# Table of distance to the site's neighbours, change in volume per atom and substitution energy for point defects in crystals that contain tellurium

Here are 7 point defects in crystals that contain tellurium with their distance to the site's neighbours, change in volume per atom and substitution energy. The values were calculated with SevenNet-0, using SevenNet 0.13.0.

\begin{tabular}{lrrrrr}
\hline
crystal & crystal structure & defect & mean distance to neighbours (Å) & change in volume (\%) & substitution energy (eV) \\
\hline
Mg5Te3Se2 & R-3m & Mn-doped, cell of 30 atoms & 2.85 & -0.38 & 1.488 \\
Al2CdTe4 & I-4 & Li-doped, cell of 35 atoms & 2.80 & -0.64 & -0.726 \\
Cd3TeSeS & P3m1 & Sb-doped, cell of 24 atoms & 2.76 & 0.24 & 0.904 \\
Cd2HgTe3 & Pm & Zn-doped, cell of 24 atoms & 2.72 & -1.73 & 0.051 \\
Cd2TeSe & P3m1 & S-doped, cell of 36 atoms & 2.62 & -0.72 & 0.062 \\
CdTe & wurtzite & Si-doped, cell of 36 atoms & 2.61 & -0.77 & 2.317 \\
CdHgTeSe & P3m1 & Al-doped, cell of 36 atoms & 2.60 & -0.90 & -0.487 \\
\hline
\end{tabular}

There is a tendency for a larger distance to the site's neighbours to go with a larger change in volume per atom. It is a tendency, not a strict rule. Compare Zn-doped Cd2HgTe3 with Si-doped CdTe: the distance to the site's neighbours is 2.72 Å for Zn-doped Cd2HgTe3 and 2.61 Å for Si-doped CdTe, so Zn-doped Cd2HgTe3 has the larger distance to the site's neighbours. Even so, its change in volume per atom of -1.73 % is smaller than the -0.77 % of Si-doped CdTe. Of the crystals in the table, Mn-doped Mg5Te3Se2 has the largest distance to the site's neighbours (2.85 Å) and Al-doped CdHgTeSe the smallest distance to the site's neighbours (2.60 Å).